Lattice parameter a, density, density of states near the Fermi level and lattice parameter b for a set of crystals of space group P2/m that contain nitrogen

This table covers 11 crystals of space group P2/m that contain nitrogen. Its columns show the lattice parameter a, density, density of states near the Fermi level and lattice parameter b. Each value is the result of a calculation with PBEsol, done in GPAW 26.7.0.

| crystal | a (Å) | density (g/cm³) | DOS within 0.2 eV of the Fermi level (states/eV per atom) | b (Å) |
|---|---|---|---|---|
| ZrHfCN | 5.6189 | 10.2 | 0.25 | 3.241 |
| ZrTa2NbN4 | 5.4004 | 11.6 | 0.39 | 3.118 |
| HfTa2NbN4 | 5.3991 | 13.4 | 0.38 | 3.115 |
| TiTa2NbN4 | 5.3017 | 11.4 | 0.43 | 3.066 |
| HfNb2MoN4 | 5.0369 | 10.1 | 0.27 | 2.924 |
| ZrWMo2N4 | 4.9682 | 10.5 | 0.44 | 2.891 |
| TiNb2MoN4 | 4.9577 | 7.9 | 0.27 | 2.880 |
| TaMo3N4 | 4.9166 | 10.9 | 0.47 | 2.860 |
| TiMo3N4 | 4.8912 | 8.4 | 0.43 | 2.830 |
| Zn2PbN2 | 4.0444 | 8.4 | 0.23 | 3.311 |
| SrZn2N2 | 4.0372 | 5.6 | 0.21 | 3.372 |

As a rule, the lattice parameter a goes up with the density. It is a tendency, not a law. TiTa2NbN4 and ZrHfCN go against the trend. The density is 11.4 g/cm³ for TiTa2NbN4 and 10.2 g/cm³ for ZrHfCN. But the lattice parameter a is 5.3017 Å for TiTa2NbN4 and 5.6189 Å for ZrHfCN, so it is smaller for TiTa2NbN4.